The table summarizes PBEsol results from VASP for the shear modulus and longitudinal speed of sound of 14 crystals of space group P3m1 that contain oxygen.

```
crystal      shear modulus (GPa)  longitudinal speed of sound (km/s)
ZnCdO2                     24.24                               4.876
Cd4SiGeO8                  27.65                               4.938
Zn4SiGeO8                  29.68                               5.712
Mg3CdO4                    35.83                               6.366
LuScO3                     39.63                               5.392
ScInO3                     40.94                               5.925
YBiO3                      41.21                               4.835
MgZn2O3                    42.16                               6.386
LaCeO3                     42.38                               5.091
MgZnO2                     43.16                               6.704
Mg3ZnSiGeO8                45.52                               6.740
AlGaCO                     58.67                               6.819
NbVCO                     129.67                               7.799
ZrHfCO                    131.50                               6.224
```

The highest longitudinal speed of sound in the table belongs to NbVCO (7.799 km/s), and the lowest to YBiO3 (4.835 km/s). Broadly, crystals with a higher shear modulus also tend to have a higher longitudinal speed of sound. Not every crystal follows this pattern. Compare LaCeO3 and Mg3CdO4, whose shear modulus values are 42.38 GPa and 35.83 GPa, respectively. Although the shear modulus of LaCeO3 is higher, its longitudinal speed of sound (5.091 km/s) is lower than that of Mg3CdO4 (6.366 km/s). The tendency fails for YBiO3 and Zn4SiGeO8 too. Here YBiO3 is the one with the higher shear modulus, 41.21 GPa as opposed to 29.68 GPa, while its longitudinal speed of sound is lower than that of Zn4SiGeO8 (4.835 km/s and 5.712 km/s). On average, the longitudinal speed of sound comes to 6.947 km/s for the 3 crystals that contain carbon and to 5.724 km/s for the others. A close match in shear modulus does not guarantee a similar longitudinal speed of sound. For NbVCO and ZrHfCO, the shear modulus is 129.67 GPa and 131.50 GPa, while the longitudinal speed of sound is 7.799 km/s and 6.224 km/s. Whether each of these crystals can be made is not something calculations like these reveal. Some of them exist only on paper.